# Results for crystals of space group Fm-3m that contain phosphorus: maximum zone-centre phonon frequency without LO shift, band gap, minimum optical phonon frequency and volume per atom

I used VASP with PBEsol to calculate the maximum zone-centre phonon frequency without LO shift, band gap, minimum optical phonon frequency and volume per atom for 7 crystals of space group Fm-3m that contain phosphorus. The table gives the values I obtained.

<table>
<tr><th>crystal</th><th>max. phonon at Γ, no LO shift (cm⁻¹)</th><th>band gap (eV)</th><th>min. optical phonon at Γ (cm⁻¹)</th><th>volume per atom (Å³)</th></tr>
<tr><td>K2TaPO6</td><td>875.55</td><td>2.8</td><td>201</td><td>10.49</td></tr>
<tr><td>Ba2BiPO6</td><td>735.11</td><td>2.7</td><td>108</td><td>13.39</td></tr>
<tr><td>AlPb2PS6</td><td>375.21</td><td>0.0</td><td>-162</td><td>19.59</td></tr>
<tr><td>Na3P</td><td>202.24</td><td>0.6</td><td>113</td><td>20.69</td></tr>
<tr><td>YPb2PS6</td><td>423.06</td><td>0.0</td><td>-175</td><td>21.67</td></tr>
<tr><td>Sr6BiPN2</td><td>406.70</td><td>0.3</td><td>-44</td><td>26.54</td></tr>
<tr><td>K3P</td><td>144.77</td><td>0.9</td><td>78</td><td>30.34</td></tr>
</table>

Crystals with a larger band gap mostly have a higher minimum optical phonon frequency as well, though this is a tendency and not a strict rule. I noticed at least one case that does not fit. With 2.7 eV, the band gap of Ba2BiPO6 is larger than the 0.6 eV of Na3P, but the minimum optical phonon frequency of Ba2BiPO6 is lower, at 108 cm⁻¹ against 113 cm⁻¹.

In the table, a negative frequency stands for an imaginary one, which means the structure is not stable in this form.